We calculated the outward shift of the neighbours and maximum shift of a host atom for 9 point defects in crystals that contain germanium and collected the results in the table below. The method was PET-OMat-S, and the program was UPET 0.3.1.

```
crystal	crystal structure	defect	mean outward shift of neighbours (Å)	max. shift of a host atom (Å)
ZnGeP2	P-4m2	Zn-on-Ge antisite, cell of 32 atoms	0.01	0.04
Ge2SnTe2Se	P3m1	Ge-on-Se antisite, cell of 24 atoms	-0.11	0.12
Si2GeC3	P3m1	Ge vacancy, cell of 23 atoms	0.14	0.15
GeSb2Te4	R-3m	Ge-on-Te antisite (next to 3 Sb and 3 Te), cell of 28 atoms	-0.15	0.23
Si2Ge5C	P3m1	C-on-Si antisite (site 1 of 2), cell of 32 atoms	-0.28	0.30
BeGeAsP	R3m	As vacancy, cell of 27 atoms	0.18	0.39
Si3Ge7	Imm2	Si vacancy (next to 2 Ge and 2 Si), cell of 29 atoms	-0.34	0.49
Si3Ge3C2	P3m1	C vacancy (next to 3 Ge and 1 Si), cell of 31 atoms	-0.16	0.66
Ge	P4_32_12	Ge vacancy (site 1 of 2), cell of 23 atoms	0.28	0.76
```

Looking down the maximum shift of a host atom column, we found the largest value for the Ge vacancy in Ge (0.76 Å) and the smallest for the Zn-on-Ge antisite in ZnGeP2 (0.04 Å). We also compared the outward shift of the neighbours with the maximum shift of a host atom, but in this table the two showed no clear relation.